This entry records the electron affinity, ionisation energy and minimum direct gap of 9 films with (11-20) faces. The values came from TPSS calculations run in VASP 6.6.1. Before these runs, the structures had been relaxed using r2SCAN.

| crystal | crystal structure | film | electron affinity (eV) | ionisation energy (eV) | minimum direct gap (eV) |
|---|---|---|---|---|---|
| Ga2AsP(11-20) | R3m | 11.8 Å | 4.04 | 5.09 | 1.5 |
| Zn3SeS2(11-20) | P3m1 | 7.7 Å | 3.46 | 5.95 | 2.5 |
| NaSnP(11-20) | P6_3mc | 7.9 Å | 2.57 | 3.67 | 1.1 |
| CdPbTeS(11-20) | R3m | 8.4 Å | 3.56 | 4.90 | 1.8 |
| K2PtC2(11-20) | P-3m1 | 7.6 Å | 2.11 | 2.50 | 0.4 |
| Cd2TeSe(11-20) | P3m1 | 4.4 Å | 3.37 | 5.75 | 2.4 |
| AlBN2(11-20) | P3m1 | 4.3 Å | 2.82 | 4.92 | 2.2 |
| TiSi3C4(11-20) | P3m1 | 7.8 Å | 3.76 | 4.60 | 0.8 |
| Al4GaSb5(11-20) | R3m | 8.7 Å | 4.04 | 4.84 | 1.2 |

Of the crystals in the table, Zn3SeS2(11-20) had the highest ionisation energy (5.95 eV) and K2PtC2(11-20) the lowest ionisation energy (2.50 eV). In most cases, a crystal with a larger minimum direct gap also showed a higher ionisation energy. One case ran the other way: NaSnP(11-20), with the larger minimum direct gap (1.1 eV against 0.8 eV for TiSi3C4(11-20)), had an ionisation energy of 3.67 eV, lower than the 4.60 eV of TiSi3C4(11-20).